Properties of point defects in crystals that contain bismuth: distance to the site's neighbours, gap between filled and empty levels and change in volume per atom

For each of 15 point defects in crystals that contain bismuth, the table records the distance to the site's neighbours, gap between filled and empty levels and change in volume per atom as calculated with r2SCAN+D3(BJ)-ATM in the unnamed code.

```
crystal     crystal structure                      defect  mean distance to neighbours (Å)  gap between filled and empty levels (eV)  change in volume (%)
Al4Bi2O9                 Pbam  Ge-doped, cell of 30 atoms                            1.937                                     1.222                  −1.1
BiVO4                I4_1/amd   P-doped, cell of 36 atoms                            2.208                                     1.002                   5.2
Bi2Se3                   R-3m  Ga-doped, cell of 35 atoms                            3.121                                     0.993                   0.0
LaBiTe2O               P4/nmm  Se-doped, cell of 30 atoms                            2.647                                     0.723                  −1.1
Bi2SiO5                Cmc2_1  Sb-doped, cell of 32 atoms                            1.959                                     0.625                   5.5
Sr2ZnBiP               P2_1/m  Sb-doped, cell of 30 atoms                            2.653                                     0.610                  −0.5
BiAs2S4                    P1  Te-doped, cell of 28 atoms                            2.678                                     0.428                   2.0
Bi3Te2S                 P-3m1                      25% Se                            3.095                                     0.111                  −2.3
BiSbTe2Se                 P-1   P-doped, cell of 30 atoms                            2.675                                     0.000                  −1.9
Bi2TeI                   R-3m  As-doped, cell of 32 atoms                            2.834                                     0.000                  −2.5
Bi2Te3                   R-3m  Si-doped, cell of 35 atoms                            3.004                                     0.000                  −2.7
AlCdBiTe                  R3m   P-doped, cell of 28 atoms                            2.455                                     0.000                  −2.3
InBi3Se6                   Cm  Hf-doped, cell of 30 atoms                            2.706                                     0.000                  −0.4
BiSb3Te3S3                R3m                     8.33% P                            2.627                                     0.000                  −1.6
GeBiTe3                 P-31m   P-doped, cell of 30 atoms                            2.304                                     0.000                  −3.3
```

There is a general tendency for the gap between filled and empty levels to be larger in crystals with a larger change in volume per atom. One exception is Te-doped BiAs2S4: its change in volume per atom of 2.0 % is larger than the −1.1 % of Ge-doped Al4Bi2O9, but its gap between filled and empty levels, 0.428 eV, is smaller than that of Ge-doped Al4Bi2O9, 1.222 eV. Splitting the table gives a mean gap between filled and empty levels of 0.893 eV for the 4 crystals that contain oxygen and of 0.195 eV for all others.